Mean nearest-neighbour distance and elastic constant C33 for crystals that contain tantalum

Each of the 17 crystals that contain tantalum below appears with its mean nearest-neighbour distance and elastic constant C33, computed with PET-OMat-S in UPET.

| crystal | mean nearest-neighbour distance (Å) | C33 (GPa) |
|---|---|---|
| Ta2V2Si4As3P (I4mm) | 2.56 | 313 |
| Ba2TaPS6 (R-3) | 2.60 | 106 |
| Ca2TaFeO6 (P4/mmm) | 2.09 | 267 |
| TaAlMoC (P6_3mc) | 2.30 | 283 |
| TiTaSi (P-62m) | 2.58 | 237 |
| HfTaNbC3 (I4mm) | 2.25 | 584 |
| Ta2GaC (R3m) | 2.34 | 294 |
| Ta3Ni4 (R-3) | 2.48 | 325 |
| TaSi2 (P6_422) | 2.59 | 411 |
| TaVC2 (R-3m) | 2.15 | 484 |
| Ta2Mo3CN4 (P3m1) | 2.19 | 698 |
| Zr2TaSiC2 (P3m1) | 2.35 | 305 |
| TaNiSi2 (I4/mmm) | 2.59 | 270 |
| Na2Ta3MnO8 (R3m) | 2.09 | 177 |
| Ba2TiTaO6 (P4/mmm) | 2.19 | 257 |
| TaAl2Pt (I4/mmm) | 2.82 | 157 |
| ZrTaSiC (R3m) | 2.35 | 268 |

Between mean nearest-neighbour distance and elastic constant C33, the table shows no evident trend. For Ba2TaPS6 and TaSi2, the mean nearest-neighbour distance is nearly identical (2.60 Å, 2.59 Å), while the elastic constant C33 is 106 GPa and 411 GPa respectively.